Table of crystals that contain cobalt with their Fermi velocity, formation energy and density

Calculations with PBE, run in VASP, provide the Fermi velocity, formation energy and density of the 6 crystals that contain cobalt in the table below. The mean atomic mass in the table follows from the formula rather than from the calculations.

\begin{tabular}{lrrrrr}
\hline
crystal & structure & mean atomic mass (u) & mean Fermi velocity (×10⁵ m/s) & formation energy (eV/atom) & density (g/cm³) \\
\hline
Fe2CoAg & Pmmm & 70 & 3.126 & 0.2316 & 8.71 \\
Mn2CrCo & Pmm2 & 55 & 2.636 & 0.0511 & 8.51 \\
CrCo3 & R-3m & 57 & 2.570 & 0.1118 & 8.70 \\
CoPdSe2 & R-3m & 81 & 2.448 & -0.1579 & 7.22 \\
Fe2CoNi & P-6m2 & 57 & 2.260 & 0.0590 & 8.44 \\
MnCo2Ni & Pmm2 & 58 & 1.846 & 0.0500 & 8.64 \\
\hline
\end{tabular}

In most cases, a crystal with a higher formation energy also shows a higher density. The tendency does not hold for Fe2CoNi and MnCo2Ni. Although Fe2CoNi has a higher formation energy (0.0590 eV/atom against 0.0500 eV/atom), its density is lower than that of MnCo2Ni (8.44 g/cm³ against 8.64 g/cm³). The lowest formation energy belongs to CoPdSe2 (-0.1579 eV/atom), the highest formation energy to Fe2CoAg (0.2316 eV/atom). Because PBE usually overestimates volumes slightly, the densities it gives are usually slightly too low.